## Table of electron affinity, band gap and ionisation energy: films that contain titanium

The table lists the electron affinity, band gap and ionisation energy of 6 films that contain titanium, calculated with PBEsol in GPAW 26.7.0 with local orbitals. Structures: relaxed with PBE before these calculations.

\begin{tabular}{lrrrrr}
\hline
crystal & crystal structure & film & electron affinity (eV) & band gap (eV) & ionisation energy (eV) \\
\hline
ZrTiO4(001) & – & 8 Å, O at the surface & 3.95 & 2.288 & 6.24 \\
HfTiO4(010) & P2\_1/m & 7.3 Å & 4.18 & 3.293 & 7.47 \\
Rb2TiCl6(111) & Fm-3m & 5.9 Å & 4.42 & 2.229 & 6.65 \\
TiO2(001) & C2/m & 12.7 Å & 4.65 & 2.355 & 7.00 \\
Zr3Ti3Se4O8(001) & – & 8 Å, Se at the surface & 5.27 & 0.902 & 6.18 \\
Zr3Ti3S4O8(001) & – & 8 Å, S at the surface & 5.51 & 1.332 & 6.84 \\
\hline
\end{tabular}

Zr3Ti3S4O8(001) has the largest electron affinity in the table, 5.51 eV, and ZrTiO4(001) the smallest, 3.95 eV. Broadly, band gap and electron affinity run opposite, so a larger band gap usually means a smaller electron affinity. HfTiO4(010) goes against this: its band gap is larger than that of ZrTiO4(001) (3.293 eV against 2.288 eV), yet its electron affinity is larger (4.18 eV against 3.95 eV).